I calculated the energy above the bulk, layer spacing and band gap for 7 sheets that contain selenium with PBE+D3, using GPAW 26.7.0, and list the results below.

```
crystal       form  energy above the bulk (J/m²)  layer spacing (Å)  band gap (eV)
GeSeS     3 layers                         0.330               6.04          0.000
SnSeS     4 layers                         0.316               6.10          0.363
SnSe2     2 layers                         0.318               6.22          0.675
Ga2SeS    2 layers                         0.290               7.77          1.675
GaInSeS   4 layers                         0.295               8.07          0.589
InSe      2 layers                         0.288               8.40          0.991
Sb2TeSe2  2 layers                         0.350               9.67          0.440
```

As a rule, a higher energy above the bulk goes with a smaller band gap here, with some exceptions. SnSe2 goes against this. Its energy above the bulk is higher than that of SnSeS (0.318 J/m² against 0.316 J/m²), yet its band gap is larger (0.675 eV against 0.363 eV). Although the energy above the bulk of Ga2SeS (0.290 J/m²) is close to that of InSe (0.288 J/m²), their values of band gap, 1.675 eV and 0.991 eV, are well separated. Of all entries, Ga2SeS shows the largest band gap (1.675 eV) and GeSeS the smallest (0.000 eV).